Lattice parameter c, band gap and volume per atom across a set of crystals of space group Cm

Here we collect 6 crystals of space group Cm and list their lattice parameter c, band gap and volume per atom. All values were calculated with SG4, using VASP 6.6.1.

```
crystal,c (Å),band gap (eV),volume per atom (Å³)
ThZrTiO6,7.113,3.260,13.61
CuAgSi4As6,6.821,0.000,21.11
Zr2Hf2SeS7,7.210,0.210,22.61
Al2AsN,5.646,1.242,15.31
CuAgSi4Sb6,7.369,0.000,26.87
CuAgSi4P6,6.493,0.000,18.22
```

The volume per atom runs from 13.61 Å³ for ThZrTiO6 up to 26.87 Å³ for CuAgSi4Sb6. In most cases, going to a crystal with a larger band gap brings a smaller volume per atom. Zr2Hf2SeS7 and CuAgSi4P6 run against this: Zr2Hf2SeS7 has the larger band gap (0.210 eV against 0.000 eV), yet its volume per atom is larger (22.61 Å³ against 18.22 Å³). The mean volume per atom is 22.07 Å³ for the 3 crystals that contain silicon and 17.18 Å³ for all the others.